# Band gaps for a set of crystals of space group P4/mmm that contain oxygen

Calculations with MS2 in VASP were carried out for 10 crystals of space group P4/mmm that contain oxygen, and the resulting band gaps are collected in the table. The structures used were not relaxed with the present method but had been relaxed earlier with PBEsol. No calculation is needed for the mean atomic mass, which is fixed by the formula of each crystal.

\begin{tabular}{lrr}
\hline
crystal & mean atomic mass (u) & band gap (eV) \\
\hline
Sr2TiSnO6 & 44 & 3.32 \\
HfSnPb2O6 & 81 & 2.55 \\
ZrSnPb2O6 & 72 & 2.46 \\
TiSnPb2O6 & 68 & 2.12 \\
HfTiO4 & 48 & 1.74 \\
KHf2AlO6 & 52 & 0.23 \\
LiInO & 46 & 0.00 \\
Ba2TaFeO6 & 61 & 0.00 \\
Ti2GaAgO6 & 37 & 0.00 \\
InAuO & 109 & 0.00 \\
\hline
\end{tabular}

When band gap is compared with mean atomic mass, no clear pattern is found for these crystals. The series TiSnPb2O6 2.12 eV, ZrSnPb2O6 2.46 eV, HfSnPb2O6 2.55 eV differs only in one element, taken from successive rows of the same group. The band gap rises steadily along it.